I calculated the formation energies for 10 crystals of four elements with rev-vdW-DF2, using Quantum ESPRESSO 7.5, and put the results in the table below. The mean atomic mass isn't a calculated result. It follows directly from the formula.

```
crystal       structure  formation energy (eV/atom)  mean atomic mass (u)
SnPbTeSe2           R3m                       -0.28                122.29
SnPbTeS             R3m                       -0.25                121.39
Ge2SnSb2Te6         R3m                       -0.13                115.74
SrPbPI              R3m                       -1.10                113.17
NbReW2Se8          Pmm2                       -0.62                106.55
PtMo3Te3Se5        P3m1                       -0.35                105.05
TaWSeS3            P3m1                       -0.98                 89.99
Sc4Ge2Te5Se3        R3m                       -0.39                 85.71
Ga2Ge2Se2S3        P3m1                       -0.43                 59.87
Si2Ge2SnC          P3m1                        0.29                 55.36
```

As far as this table goes, the mean atomic mass doesn't follow the formation energy in any consistent way.